# Work function and density of states near the Fermi level of films with (101) faces

We calculated the work function and density of states near the Fermi level of 11 films with (101) faces with PBEsol, using SIESTA. The results are listed below. Structure relaxation was done separately, with r2SCAN, before these runs.

| crystal | crystal structure | film | work function (eV) | DOS within 0.2 eV of the Fermi level (states/eV per atom) |
|---|---|---|---|---|
| Ti2N(101) | rutile | 10.2 Å | 2.504 | 0.94 |
| V5S4(101) | I4/m | 8.8 Å | 3.408 | 0.77 |
| Ba2LuCu3O6(101) | P4/mmm | 3.6 Å | 3.611 | 1.12 |
| BaRu2As2(101) | I4/mmm | 7.8 Å | 3.866 | 0.91 |
| CoCuSn4(101) | P4/mmm | 3.6 Å | 4.104 | 0.86 |
| NiPdSn4(101) | P4/mmm | 14.6 Å | 4.108 | 0.46 |
| LaNi2As2(101) | I4/mmm | 7.6 Å | 4.389 | 0.85 |
| TlNi2S2(101) | I4/mmm | 10.7 Å | 4.648 | 0.92 |
| VO2(101) | P4_2/mnm | 7.2 Å | 4.691 | 0.27 |
| TiNiSi4(101) | P4/mmm | 12.6 Å | 4.853 | 0.50 |
| NiRuSi4(101) | P4/mmm | 6.4 Å | 5.007 | 0.40 |

The work function is largest for NiRuSi4(101), at 5.007 eV, and smallest for Ti2N(101), at 2.504 eV. There is a tendency for the density of states near the Fermi level to be lower when the work function is larger.

TlNi2S2(101) and V5S4(101) run counter to this tendency. The work function of TlNi2S2(101) (4.648 eV) exceeds that of V5S4(101) (3.408 eV), whereas the density of states near the Fermi level of TlNi2S2(101) (0.92 states/eV per atom) is higher than that of V5S4(101) (0.77 states/eV per atom). For the 5 entries that contain nickel, the mean work function comes to 4.601 eV. The other entries average 3.697 eV. Similar work functions do not guarantee similar densities of states near the Fermi level: TlNi2S2(101) has 4.648 eV and 0.92 states/eV per atom, VO2(101) has 4.691 eV and 0.27 states/eV per atom.